Table of change in volume per atom and maximum gap near the Fermi level for point defects in crystals that contain gallium

The table lists the change in volume per atom and maximum gap near the Fermi level of 13 point defects in crystals that contain gallium. All values come from calculations with PBEsol in VASP 6.6.1.

\begin{tabular}{lrrrr}
\hline
crystal & crystal structure & defect & change in volume (\%) & max. gap near the Fermi level (eV) \\
\hline
Li3AlGa2O6 & C2/m & Zn-doped, cell of 48 atoms & 2.652 & 3.75 \\
Al2GaN3 & Cm & Sc-doped, cell of 36 atoms & 1.783 & 3.17 \\
Al3GaO6 & R3 & 16.7\% Sn & 6.278 & 2.38 \\
GaInO3 & R3c & Al-doped, cell of 40 atoms & -0.872 & 1.78 \\
GaN & wurtzite & P-doped, cell of 36 atoms & 3.402 & 1.46 \\
GaAlP2 & P-4m2 & N-doped, cell of 32 atoms & -3.713 & 1.13 \\
AlGa4P5 & I-4m2 & 10\% Ge & 1.395 & 1.05 \\
Sc2GaN3 & Immm & S-doped, cell of 30 atoms & 3.901 & 0.87 \\
AlGaIn3P5 & Imm2 & 10\% Se & 2.154 & 0.82 \\
Ga2AsP & Cm & 8.33\% Sn & 3.011 & 0.73 \\
GaIn4P5 & R3m & 6.67\% Si & 0.232 & 0.65 \\
GaIn3P4 & Amm2 & 8.33\% Sn & 0.687 & 0.51 \\
Al2GaAsP2 & P3m1 & Pb-doped, cell of 24 atoms & 2.801 & 0.44 \\
\hline
\end{tabular}

In these crystals, the change in volume per atom does not follow the maximum gap near the Fermi level in any clear way. Zn-doped Li3AlGa2O6 shows the largest maximum gap near the Fermi level in the table, at 3.75 eV, while Pb-doped Al2GaAsP2 shows the smallest maximum gap near the Fermi level, at 0.44 eV. The mean maximum gap near the Fermi level is 2.64 eV for the 3 crystals that contain oxygen and 1.08 eV for all other entries.